The table lists the change in volume per atom and distance to the site's neighbours of 9 point defects in crystals that contain arsenic, as calculated with PBE+D3(BJ) in SIESTA 5.4.2.

```
crystal     crystal structure                                              defect  change in volume (%)  mean distance to neighbours (Å)
Ga3As2P                    Cm                           S-doped, cell of 24 atoms                   0.7                           2.4928
K2AgAs                   Cmcm                                            12.5% Sn                   2.1                           2.7120
BiAsTe2Se                 R3m                                             14.3% P                  -1.0                           2.8322
GaInAs2                   R3m  14.3% Sn, +0.8% biaxial strain in the (0001) plane                   0.5                           2.6627
AlGa2As3                 P3m1                                            16.7% Bi                   6.4                           2.6785
In5Sb2As3                 R3m                                            6.67% Pb                   1.4                           2.8304
AlIn2Sb2As               P3m1                                            12.5% Cd                  -0.8                           2.6879
In2AsP                     Cm                                            16.7% Sn                   2.7                           2.6635
Ga3BiAs2                   Cm                                              25% Ge                  -0.1                           2.4573
```

The distance to the site's neighbours ranges from 2.4573 Å for Ga3BiAs2 with 25% Ge to 2.8322 Å for BiAsTe2Se with 14.3% P. No clear relation between the change in volume per atom and the distance to the site's neighbours is seen in this table.